Logged here are 15 crystals that contain magnesium with their effective electron mass and band gap, computed at the AM05 level using SIESTA. Before these calculations, all structures were relaxed with PBEsol. Unlike the other columns, the mean atomic mass is not a computed quantity but follows from the formula.

```
crystal        structure  mean atomic mass (u)  electron mass (mₑ)  band gap (eV)
Mg8Hg4Te7Se4S       P3m1                    93                0.08            0.6
Mg8Hg4TeSe4S7       P3m1                    69                0.12            0.9
MgTiBi2S6             R3                    68                1.07            0.8
Mg3Cd3Se2S4           Cm                    58                0.26            0.6
Mg4TeSe2S           P3m1                    52                0.22            1.6
MgTiSb2S6             R3                    51                1.22            0.7
MgGa4CdO8          F-43m                    39                0.24            2.3
Mg5Se2S3              Cm                    38                0.22            2.9
Mg2HfSiO6             Cc                    35                0.44            4.6
Mg2SiSnO6             Cc                    29                0.40            2.2
Mg2ZrTiO6          Fm-3m                    28                0.28            1.2
Mg2GeO4           spinel                    26                0.31            3.2
MgAlGaO4            Imma                    26                0.32            3.9
Mg2SiGeO6             Cc                    25                0.42            3.3
MgZnAl4O8          F-43m                    23                0.36            4.5
```

Mean band gap: 1.2 eV for the 7 crystals that contain sulfur, 3.1 eV for all the others. There is a general tendency in the table for a higher mean atomic mass to go with a smaller band gap, although it does not hold for every pair. Compare Mg2HfSiO6 and Mg2GeO4. Although Mg2HfSiO6 has the higher mean atomic mass (35 u, with 26 u for Mg2GeO4), its band gap is larger, at 4.6 eV against 3.2 eV. Another pair that goes against the trend is MgGa4CdO8 and Mg2ZrTiO6. The mean atomic mass of MgGa4CdO8 is higher (39 u vs 28 u), but its band gap of 2.3 eV is larger than the 1.2 eV of Mg2ZrTiO6.